Elastic constant C33, Young's modulus and longitudinal speed of sound for crystals of space group P4/mmm that contain oxygen

The elastic constant C33, Young's modulus and longitudinal speed of sound of 13 crystals of space group P4/mmm that contain oxygen in this table come from SevenNet-l3i5 calculations in SevenNet.

\begin{tabular}{lrrr}
\hline
crystal & C33 (GPa) & Young's modulus (GPa) & longitudinal speed of sound (km/s) \\
\hline
NaYGe2O6 & 290.14 & 254.85 & 7.5 \\
Sr3Hf2NbO9 & 314.34 & 208.20 & 6.4 \\
Mg2ZrHfO6 & 332.22 & 173.58 & 7.1 \\
LaYAl2O6 & 320.76 & 289.23 & 7.7 \\
RbNb4O5F & 191.07 & 187.97 & 6.3 \\
Sr2NbRuO6 & 272.57 & 177.33 & 6.6 \\
NaYSn2O6 & 298.46 & 195.78 & 6.7 \\
BaSrTa2O6 & 345.50 & 183.72 & 5.8 \\
Sr2RuPbO6 & 218.98 & 145.20 & 5.4 \\
Sr2SnPbO6 & 234.46 & 137.38 & 5.3 \\
SrHf2SnO6 & 319.43 & 206.28 & 5.9 \\
NaYPb2O6 & 203.07 & 115.31 & 5.0 \\
BaSrPb2O6 & 205.51 & 143.67 & 4.9 \\
\hline
\end{tabular}

Of all crystals here, LaYAl2O6 has the highest longitudinal speed of sound and BaSrPb2O6 the lowest. Where the longitudinal speed of sound is higher, the Young's modulus is usually higher too. The trend fails for Mg2ZrHfO6 against SrHf2SnO6. Longitudinal speed of sound: 7.1 km/s and 5.9 km/s. Young's modulus: 173.58 GPa and 206.28 GPa. So Mg2ZrHfO6 has the higher longitudinal speed of sound, yet its Young's modulus is lower.